### Table of minimum optical phonon frequency, shear modulus, maximum zone-centre phonon frequency without LO shift and mean nearest-neighbour distance for crystals that contain gold

The table lists the minimum optical phonon frequency, shear modulus, maximum zone-centre phonon frequency without LO shift and mean nearest-neighbour distance of 19 crystals that contain gold, as calculated with MACE-MPA-0 in MACE.

```
crystal             min. optical phonon at Γ (cm⁻¹)  shear modulus (GPa)  max. phonon at Γ, no LO shift (cm⁻¹)  mean nearest-neighbour distance (Å)
AgAuBi2 (Immm)                                   39                   11                                 127.9                               2.9416
AuPdSn8 (C222)                                   28                   10                                 137.6                               2.8376
AgAu (P4/mmm)                                    87                   26                                 138.0                               2.9318
InAuSn (I4/mmm)                                  21                    6                                 138.3                               2.8888
InAu2Sb (Pmmn)                                   27                   15                                 157.3                               2.8489
Ca3Au8 (Im-3m)                                  -41                   10                                 160.0                               2.8794
Ta2AgAu (Pmmm)                                   71                   56                                 163.0                               2.8299
CuAu3Sn4 (C2/m)                                  33                   17                                 179.1                               2.7600
CuAu2Sn3 (C2/m)                                  24                   19                                 179.1                               2.7499
InAuSe2 (P3m1)                                   24                    4                                 183.0                               2.6117
Cu3AuSn4 (P-3m1)                                 51                   22                                 198.8                               2.6522
Fe3Au (Cu3Au type)                              110                   60                                 217.7                               2.6741
In3Au5Se4 (C2/m)                                -53                    5                                 228.0                               2.6134
AlGaAu (P4mm)                                    57                   11                                 297.1                               2.5826
TaAu3Te2S2 (Cmm2)                                15                   10                                 325.5                               2.5037
CoAuAs2S2 (P2_1)                                 83                   65                                 326.8                               2.3555
Al3Ni2Au3 (P4mm)                                 50                   33                                 327.9                               2.5878
In4AgAu3O8 (Imm2)                                41                   36                                 558.2                               2.1149
Ca2GaAuO4 (P4/mmm)                             -141                   33                                 604.7                               2.1973
```

In most cases, the maximum zone-centre phonon frequency without LO shift is lower where the mean nearest-neighbour distance is larger. One departure is seen for InAuSn, whose mean nearest-neighbour distance of 2.8888 Å is larger than the 2.8376 Å of AuPdSn8, while its maximum zone-centre phonon frequency without LO shift of 138.3 cm⁻¹ is higher than the 137.6 cm⁻¹ of AuPdSn8. Likewise, Fe3Au is found to have a larger mean nearest-neighbour distance than InAuSe2, 2.6741 Å as opposed to 2.6117 Å, while its maximum zone-centre phonon frequency without LO shift is nevertheless higher, with 217.7 cm⁻¹ for Fe3Au and 183.0 cm⁻¹ for InAuSe2. Values of mean nearest-neighbour distance extend from 2.1149 Å, calculated for In4AgAu3O8, up to 2.9416 Å, calculated for AgAuBi2.

By convention, imaginary phonon frequencies are given as negative numbers in the table. A structure with such frequencies is not stable in the form considered.